**Crystals that contain gallium, maximum zone-centre phonon frequency without LO shift and formation energy**

Below are maximum zone-centre phonon frequency without LO shift and formation energy for 8 crystals that contain gallium. The values were computed with PET-OMAD-S, using UPET.

```json
[
  {"crystal": "GaSb2AsP2 (I-4m2)", "max. phonon at Γ, no LO shift (cm⁻¹)": 332, "formation energy (eV/atom)": 0.17},
  {"crystal": "GaAs (rock salt)", "max. phonon at Γ, no LO shift (cm⁻¹)": 128, "formation energy (eV/atom)": -0.05},
  {"crystal": "La6MgGa (P4/mmm)", "max. phonon at Γ, no LO shift (cm⁻¹)": 181, "formation energy (eV/atom)": -0.25},
  {"crystal": "ScTaGa2 (Pmm2)", "max. phonon at Γ, no LO shift (cm⁻¹)": 265, "formation energy (eV/atom)": -0.25},
  {"crystal": "Ga4SbAsP2 (Cm)", "max. phonon at Γ, no LO shift (cm⁻¹)": 356, "formation energy (eV/atom)": -0.27},
  {"crystal": "GaCuSiSe4 (I-4)", "max. phonon at Γ, no LO shift (cm⁻¹)": 406, "formation energy (eV/atom)": -0.44},
  {"crystal": "Al2GaAs2N (I-4m2)", "max. phonon at Γ, no LO shift (cm⁻¹)": 459, "formation energy (eV/atom)": -0.46},
  {"crystal": "AlGaBN3 (P3m1)", "max. phonon at Γ, no LO shift (cm⁻¹)": 1079, "formation energy (eV/atom)": -0.84}
]
```

The highest formation energy belongs to GaSb2AsP2, at 0.17 eV/atom. The lowest belongs to AlGaBN3, at -0.84 eV/atom. As a tendency, formation energy is lower in crystals whose maximum zone-centre phonon frequency without LO shift is higher. One exception: GaSb2AsP2, with maximum zone-centre phonon frequency without LO shift 332 cm⁻¹, has a formation energy of 0.17 eV/atom, while La6MgGa, with maximum zone-centre phonon frequency without LO shift 181 cm⁻¹, has -0.25 eV/atom. So GaSb2AsP2 has the higher maximum zone-centre phonon frequency without LO shift but its formation energy is higher. The 4 crystals that contain arsenic have a mean formation energy of -0.15 eV/atom, the others one of -0.45 eV/atom. These calculations do not show whether all of these crystals can be made. Some exist only on paper.